Listed below are 13 films with (010) faces together with their density of states near the Fermi level and work function. Each value is the result of a PBE calculation performed in CP2K 2026.2. All calculations were performed on structures that had been relaxed beforehand with PBEsol.

```
crystal	crystal structure	film	DOS within 0.2 eV of the Fermi level (states/eV per atom)	work function (eV)
Zr5HfN6(010)	C2/m	14.5 Å	0.36	2.77
In2AuSn2(010)	Fmm2	9.7 Å	0.43	4.16
W2Si3Ge(010)	Cmmm	4.0 Å	1.03	4.52
CoCuSi2(010)	–	11 Å, Cu at the surface	0.51	4.12
TaNb2N3(010)	Cm	7.3 Å	0.54	4.24
VW(010)	Cmmm	6.6 Å	1.12	4.82
NiPdSi2(010)	P2_1/m	5.1 Å	0.37	4.47
TiSi(010)	Cmmm	6.2 Å	0.72	3.63
Hf2TiC3(010)	Cmmm	20.3 Å	0.13	4.30
CoNiB2(010)	Amm2	5.7 Å	0.67	4.84
HfGe2(010)	Cmcm	14.7 Å	0.34	4.15
ScCu(010)	Cmcm	4.9 Å	1.14	3.48
CoNiSiGe(010)	Pmc2_1	17.5 Å	0.36	4.31
```

The density of states near the Fermi level ranges from 0.13 states/eV per atom for Hf2TiC3(010) to 1.14 states/eV per atom for ScCu(010). The work function and the density of states near the Fermi level do not appear to be related in any systematic way here. The 3 crystals that contain hafnium have a mean density of states near the Fermi level of 0.28 states/eV per atom, compared with 0.69 states/eV per atom for the remaining ones.